**Densities of states near the Fermi level for crystals that contain arsenic**

This table holds calculated densities of states near the Fermi level for 10 crystals that contain arsenic. The calculations used PBE+D3 as implemented in GPAW 26.7.0. Structures: relaxed with PBE before these calculations. Mean atomic mass is taken from the formula, not from the calculations.

| crystal | DOS within 0.2 eV of the Fermi level (states/eV per atom) | mean atomic mass (u) |
|---|---|---|
| CdHgAsCl (P3m1) | 0.16 | 106 |
| In2SbAs3 (P-6m2) | 0.47 | 96 |
| GaInSbAs (R3m) | 0.11 | 95 |
| GaInSbAs3 (P3m1) | 0.17 | 89 |
| CeAsS (P4/nmm) | 1.85 | 82 |
| In2AsN (P3m1) | 0.20 | 80 |
| GaInBAs3 (P3m1) | 0.05 | 70 |
| GaInAsN (P3m1) | 0.29 | 68 |
| GaAl3As4 (P2/m) | 0.31 | 56 |
| AlGa2As2N (P3m1) | 0.10 | 55 |

Range of the density of states near the Fermi level: from 0.05 states/eV per atom for GaInBAs3 to 1.85 states/eV per atom for CeAsS. No trend links the mean atomic mass to the density of states near the Fermi level among the listed crystals. The 6 crystals that contain gallium have a mean density of states near the Fermi level of 0.17 states/eV per atom, the others one of 0.67 states/eV per atom.